## Computed mean nearest-neighbour distance, minimum direct gap and electron affinity for films with (11-20) faces

The table lists 10 films with (11-20) faces with their mean nearest-neighbour distance, minimum direct gap and electron affinity. All values were calculated with PBE in VASP 6.6.1.

| crystal | crystal structure | film | mean nearest-neighbour distance (Å) | minimum direct gap (eV) | electron affinity (eV) |
|---|---|---|---|---|---|
| CaBe2CS(11-20) | P3m1 | 3.4 Å | 1.90 | 1.109 | 1.7 |
| GaInCu2O4(11-20) | P-3m1 | 8.0 Å | 1.91 | 0.249 | 4.4 |
| LaAlO3(11-20) | R-3c | 5.4 Å | 1.96 | 3.649 | 2.1 |
| Zn3Cd2S5(11-20) | R3m | 6.0 Å | 2.36 | 2.165 | 3.9 |
| Ga3AsP2(11-20) | P3m1 | 7.9 Å | 2.38 | 1.592 | 4.0 |
| Zn3Cd2SeS4(11-20) | R3m | 6.0 Å | 2.38 | 2.073 | 3.9 |
| Ga2SbP(11-20) | R3m | 6.2 Å | 2.45 | 0.373 | 4.7 |
| AlInAs2(11-20) | R3m | 8.4 Å | 2.51 | 1.244 | 3.9 |
| Al3Ga2Sb5(11-20) | R3m | 4.4 Å | 2.64 | 1.408 | 3.8 |
| Mg2BeCd2Te5(11-20) | R3m | 4.5 Å | 2.65 | 2.465 | 3.3 |

Of all crystals in the table, Mg2BeCd2Te5(11-20) has the largest mean nearest-neighbour distance and CaBe2CS(11-20) the smallest. Here the mean nearest-neighbour distance and the minimum direct gap seem unrelated. Neither tracks the other in a clear way.